Listed below are density, elastic constant C12 and minimum optical phonon frequency of 13 crystals of space group R-3. Every value was calculated with PET-OMAD-S using UPET.

| crystal | density (g/cm³) | C12 (GPa) | min. optical phonon at Γ (cm⁻¹) |
|---|---|---|---|
| Li2WGeO6 | 6.38 | 53 | -111.95 |
| Li2TaNbO6 | 6.03 | 49 | -96.71 |
| InAg6AuS4 | 7.74 | 50 | 19.22 |
| Mo6SbTe8 | 7.86 | 38 | 33.41 |
| Mo6SbSe8 | 7.35 | 37 | 48.21 |
| Na2WSnO6 | 6.27 | 92 | 60.02 |
| MoTe3O12 | 5.44 | 26 | 92.42 |
| MgSiSe3 | 4.59 | 53 | 100.30 |
| CaZnC2O6 | 3.51 | 86 | 121.64 |
| ZnPdF6 | 4.83 | 4 | 131.73 |
| TaNbAl10 | 4.73 | 38 | 135.14 |
| ZnSiO3 | 5.21 | 159 | 141.24 |
| MgNiO3 | 4.67 | 133 | 260.27 |

- MgNiO3 shows the highest minimum optical phonon frequency here (260.27 cm⁻¹), Li2WGeO6 the lowest (-111.95 cm⁻¹).
- A tendency is clear: where the minimum optical phonon frequency is higher, the density is mostly lower.
- Compare ZnSiO3 with MgSiSe3: ZnSiO3 has the higher minimum optical phonon frequency, 141.24 cm⁻¹ against 100.30 cm⁻¹, and still its density (5.21 g/cm³) is higher than that of MgSiSe3 (4.59 g/cm³).

In the phonon table, a negative frequency stands for an imaginary one. Any such entry means that the structure is not stable in this form.